Outward shift of the neighbours and maximum shift of a host atom of point defects in crystals that contain antimony

In this section we compare 9 point defects in crystals that contain antimony. With r2SCAN+D3(BJ) in the unnamed code, we calculate their outward shift of the neighbours and maximum shift of a host atom, which the table lists.

\begin{tabular}{lrrrr}
\hline
crystal & crystal structure & defect & mean outward shift of neighbours (Å) & max. shift of a host atom (Å) \\
\hline
Al4GaSbAs4 & R3m & Ga-on-Al antisite (site 3 of 4), cell of 40 atoms & 0.003 & 0.005 \\
Mg3Sb2 & P-3m1 & Mg vacancy (6-fold site), cell of 44 atoms & 0.060 & 0.098 \\
AlGa3In3Sb7 & R3m & In-on-Ga antisite (site 2 of 3), cell of 42 atoms & 0.129 & 0.158 \\
InSb3Te6 & R3m & Sb vacancy (site 3 of 3), cell of 29 atoms & -0.010 & 0.207 \\
Bi3SbTe5Se & R3m & Bi vacancy (site 2 of 3), cell of 29 atoms & -0.037 & 0.285 \\
Al3Ga2Sb3P2 & R3m & Ga vacancy (site 1 of 2), cell of 39 atoms & -0.235 & 0.321 \\
Sb8Se3 & R-3m & Sb vacancy (site 1 of 4), cell of 43 atoms & -0.066 & 0.541 \\
SbAsS3 & C2/m & Sb vacancy, cell of 29 atoms & 0.118 & 0.809 \\
KBi2SbO6 & R3 & Bi vacancy (site 1 of 2), cell of 39 atoms & 0.335 & 0.977 \\
\hline
\end{tabular}

Of all the crystals here, the Bi vacancy in KBi2SbO6 shows the largest maximum shift of a host atom, at 0.977 Å, while the Ga-on-Al antisite in Al4GaSbAs4 shows the smallest maximum shift of a host atom, at 0.005 Å. Sorting the crystals by maximum shift of a host atom does not bring the outward shift of the neighbours into any clear order. For the maximum shift of a host atom, we find a mean of 0.161 Å among the 3 crystals that contain gallium and a mean of 0.486 Å among the others.